# Crystals of space group I4/mmm that contain cadmium compared by band gaps

Using FLEUR MaX-R8.1 with LDA, we calculated the band gaps of 7 crystals of space group I4/mmm that contain cadmium. Here are the numbers. Before these calculations, all structures were relaxed with PBE. The mean atomic mass in the table comes straight from the formula, not from the calculations.

```
crystal,band gap (eV),mean atomic mass (u)
Na2Li4CdCl8,3.9,31
Na4Li2CdCl8,3.8,33
Al2Cd,0.0,55
Cd2PbF6,2.4,61
Ti2Cd,0.0,69
CdPb2Cl6,1.8,82
Cd2SnSe3,0.0,97
```

On average, the band gap is 3.2 eV for the 3 crystals that contain chlorine and 0.6 eV for all others. Broadly speaking, the crystals whose band gap is larger are the ones whose mean atomic mass is lower. The trend does not hold for CdPb2Cl6 and Al2Cd. The band gap is 1.8 eV for CdPb2Cl6 and 0.0 eV for Al2Cd, while the mean atomic mass is 82 u for CdPb2Cl6, which is higher than the 55 u of Al2Cd.

LDA typically underestimates band gaps relative to measured values.